GPAW calculations with PBE give the density, estimated Vickers hardness and elastic constant C12 listed here for 14 crystals that contain silicon.

```
crystal     structure  density (g/cm³)  estimated Vickers hardness (GPa)  C12 (GPa)
Si7Ge           P-43m             2.68                                 9      54.40
Si3Ge           P-4m2             3.06                                 9      26.40
SiC            P6_3mc             3.15                                28     106.75
SiC          wurtzite             3.15                                28     103.26
Si6GeSn           R3m             3.31                                 8      41.96
SiGe         wurtzite             3.79                                 8      40.15
Si3N4           Fd-3m             3.91                                37     184.48
Si5Sn3          P-43m             3.99                                 6      42.38
Si4SnC5          P3m1             4.15                                23      92.26
SiGe2            P3m1             4.24                                 8      36.46
SiSn      zinc blende             4.37                                 6      37.97
SiSn            P-6m2             4.39                                 6      32.89
Si3SnC4         P-43m             4.41                                22     118.56
Si2Ge3Sn        I-4m2             4.45                                 7      18.47
```

Si3N4 has the highest elastic constant C12 in the table, 184.48 GPa, and Si2Ge3Sn the lowest, 18.47 GPa. Where the estimated Vickers hardness is higher, the elastic constant C12 is usually higher too. Si3Ge does not fit this trend. Its estimated Vickers hardness is higher than that of Si5Sn3 (9 GPa against 6 GPa), yet its elastic constant C12 is lower (26.40 GPa against 42.38 GPa).

Densities from PBE are usually slightly too low, because its volumes are slightly larger than measured.